This table covers 8 crystals of space group Fmmm. For each, it gives the mean nearest-neighbour distance and minimum optical phonon frequency, calculated with SevenNet-l3i5 in SevenNet.

```
crystal  mean nearest-neighbour distance (Å)  min. optical phonon at Γ (cm⁻¹)
CoNiB                                   2.13                            89.21
VMo2Si6                                 2.59                            81.24
Ta3Mo2                                  2.75                            50.02
In2TeS                                  2.84                           −42.55
TiMo6                                   2.72                            33.74
Ta2VSi6                                 2.63                            68.57
Al3Mo2                                  2.66                          −104.56
Ti2VSi6                                 2.57                            50.74
```

The minimum optical phonon frequency largely runs against the mean nearest-neighbour distance. Crystals with a larger mean nearest-neighbour distance mostly show a lower minimum optical phonon frequency. Ta3Mo2 and Al3Mo2 go against this trend. The mean nearest-neighbour distance of Ta3Mo2 is larger (2.75 Å against 2.66 Å). Yet its minimum optical phonon frequency is higher: 50.02 cm⁻¹ against −104.56 cm⁻¹. For the 3 crystals that contain vanadium, the minimum optical phonon frequency averages 66.85 cm⁻¹. The remaining crystals average 5.17 cm⁻¹. CoNiB has the highest minimum optical phonon frequency, 89.21 cm⁻¹. Al3Mo2 has the lowest minimum optical phonon frequency, −104.56 cm⁻¹. Negative entries in the table denote imaginary phonon frequencies. These indicate that the structure is not stable in this form.